### A table of distance to the site's neighbours and maximum atomic spin moment for point defects in crystals that contain silicon

Using VASP 6.6.1 with PBEsol, the distance to the site's neighbours and maximum atomic spin moment were calculated for 12 point defects in crystals that contain silicon, and the table below gives the values.

```
crystal	crystal structure	defect	mean distance to neighbours (Å)	max. spin moment of an atom (μB)
SnSiO4	P-42_1m	6.25% N	2.065	0.47
Hf2SiGeO8	I-4	V-doped, cell of 24 atoms	2.098	1.01
VSi5C6	P-4m2	10% Sb	2.083	0.13
Mg2SiSnN4	I-4	In-doped, cell of 32 atoms	2.109	0.12
Mg4Si2GeSnN8	P1	B-doped, cell of 32 atoms	1.606	0.25
Si3Ge3N8	C2	Al-doped, cell of 28 atoms	1.867	0.07
ZrHfSi2O8	P-4m2	12.5% N	1.881	0.53
CoSi	P2_13	25% Al	2.546	0.24
MgZnSi2O6	R3	Li-doped, cell of 40 atoms	2.132	0.05
Mg2SiSnO6	R3	Au-doped, cell of 40 atoms	2.277	0.50
HfTi2NiSi4	Pm	25% Mn	2.588	1.88
ZnCdSiO4	I2_12_12_1	In-doped, cell of 28 atoms	2.046	0.16
```

As far as this table shows, the maximum atomic spin moment cannot be told from the distance to the site's neighbours. Taken on their own, the 3 crystals that contain hafnium give a mean maximum atomic spin moment of 1.14 μB, against 0.22 μB for the rest. For V-doped Hf2SiGeO8, the distance to the site's neighbours is 2.098 Å and the maximum atomic spin moment is 1.01 μB. For VSi5C6 with 10% Sb, the distance to the site's neighbours is nearly the same at 2.083 Å, while the maximum atomic spin moment is clearly different at 0.13 μB.